# Results for crystals that contain lanthanum: Young's modulus, minimum optical phonon frequency, elastic constant C33 and elastic constant C13

The following 10 crystals that contain lanthanum were calculated with MACE-MPA-0. The program was MACE. The table shows their Young's modulus, minimum optical phonon frequency, elastic constant C33 and elastic constant C13.

| crystal | structure | Young's modulus (GPa) | min. optical phonon at Γ (cm⁻¹) | C33 (GPa) | C13 (GPa) |
|---|---|---|---|---|---|
| CaLaPO | R-3m | 81.3 | 76 | 101 | 50.86 |
| LaNd | R-3m | 44.5 | 45 | 63 | 10.68 |
| KLaTa2O6 | P4/mmm | 179.4 | -38 | 366 | 112.51 |
| LaSc2N3 | P-3m1 | 263.4 | 95 | 355 | 96.49 |
| La2CuAgSi2 | P-6m2 | 81.1 | 66 | 72 | 37.58 |
| La2FeBiO6 | P-6m2 | 107.2 | 39 | 159 | 88.71 |
| LaYTi2O6 | P-3m1 | 124.4 | 60 | 236 | 127.57 |
| NaLaZr2O6 | P4/mmm | 182.5 | -97 | 322 | 105.76 |
| NaLaSO | P4/nmm | 77.6 | 58 | 100 | 36.83 |
| LaMn2Ge2C | P4/mmm | 143.1 | 54 | 106 | 66.16 |

The elastic constant C13 reaches its maximum for LaYTi2O6 and its minimum for LaNd. The two values are 127.57 GPa and 10.68 GPa. On the whole, the elastic constant C13 is higher where the elastic constant C33 is higher. This is a tendency, not a law. Not every pair follows this. LaSc2N3 has an elastic constant C33 of 355 GPa, and LaYTi2O6 one of 236 GPa. The elastic constant C13 of LaSc2N3 is lower, however, at 96.49 GPa compared with 127.57 GPa. Some frequencies in the table are listed as negative. These are imaginary frequencies by convention. They show that the structure is not stable in this form.